## Crystals of space group C2 that contain oxygen: effective electron mass and volume per atom

Below are effective electron mass and volume per atom of 10 crystals of space group C2 that contain oxygen. We calculated them with GPAW at the PBE level. The column for mean atomic mass comes from the formula alone.

| crystal | mean atomic mass (u) | electron mass (mₑ) | volume per atom (Å³) |
|---|---|---|---|
| Zr2HfO6 | 50.77 | 0.64 | 25.297 |
| V2MnCdO7 | 34.66 | 1.97 | 13.634 |
| MgSi2SnO7 | 28.29 | 0.45 | 11.666 |
| ScInSi2O7 | 29.81 | 0.53 | 12.156 |
| ScInGe2O7 | 37.91 | 0.36 | 13.195 |
| SiGe3O8 | 31.16 | 0.58 | 15.473 |
| Ge2CO6 | 28.14 | 0.54 | 11.660 |
| GePb2O6 | 64.78 | 0.20 | 13.842 |
| LaScSi2O7 | 32.00 | 2.47 | 13.130 |
| SrZrAl6O12 | 26.64 | 1.83 | 12.550 |

Sorting by effective electron mass does not bring any clear order into the mean atomic mass. PBE usually gives volumes slightly larger than measured. Densities therefore come out slightly too low.